# Point defects in crystals that contain oxygen: maximum shift of a host atom and outward shift of the neighbours

Each row gives maximum shift of a host atom and outward shift of the neighbours for one of 18 point defects in crystals that contain oxygen. The numbers were calculated with LDA, using VASP.

| crystal | crystal structure | defect | max. shift of a host atom (Å) | mean outward shift of neighbours (Å) |
|---|---|---|---|---|
| Re3MoO12 | Im-3m | Re vacancy, cell of 31 atoms | 0.106 | 0.1 |
| ZnO | P4_2/mnm | Zn vacancy, cell of 31 atoms | 0.301 | 0.2 |
| Mg2TiGeO6 | R3 | Ti-on-Ge antisite, cell of 40 atoms | 0.062 | 0.0 |
| Zr3NbO8 | Pmm2 | O vacancy (site 2 of 6), cell of 23 atoms | 0.310 | -0.1 |
| CeHgO3 | R32 | Hg vacancy, cell of 29 atoms | 0.264 | 0.2 |
| ReBiO4 | Cmcm | O vacancy (site 1 of 3), cell of 23 atoms | 0.315 | -0.1 |
| WO3 | P-42_1m | W vacancy, cell of 31 atoms | 2.333 | -0.4 |
| TaNbO5 | Pm | O vacancy (next to 2 Nb and 1 Ta), cell of 27 atoms | 0.242 | 0.0 |
| SnSiO4 | P-42_1m | Si vacancy, cell of 23 atoms | 0.681 | 0.2 |
| Hf2TiNbO8 | Pmmm | Ti-on-Hf antisite (site 1 of 2), cell of 36 atoms | 0.160 | -0.1 |
| SrTiO3 | cubic perovskite | Ti-on-Sr antisite, cell of 40 atoms | 0.064 | -0.1 |
| Mg2PtO4 | Imma | Mg vacancy (4-fold site), cell of 27 atoms | 0.135 | 0.1 |
| LiAsO3 | R-3 | As vacancy, cell of 39 atoms | 0.389 | 0.2 |
| Ba2TiSnO6 | Fm-3m | Ba vacancy, cell of 29 atoms | 0.080 | 0.0 |
| Mg4CdCuO6 | P2/m | O vacancy (site 1 of 4), cell of 23 atoms | 0.160 | 0.0 |
| Mg2ZnCdO4 | P3m1 | Cd vacancy, cell of 31 atoms | 0.253 | 0.1 |
| Al2CoO4 | spinel | Al-on-Co antisite, cell of 28 atoms | 0.118 | -0.1 |
| Al2O3 | C2/m | O vacancy (site 1 of 3), cell of 29 atoms | 0.217 | -0.1 |

Sorting by maximum shift of a host atom does not bring any clear order into the outward shift of the neighbours.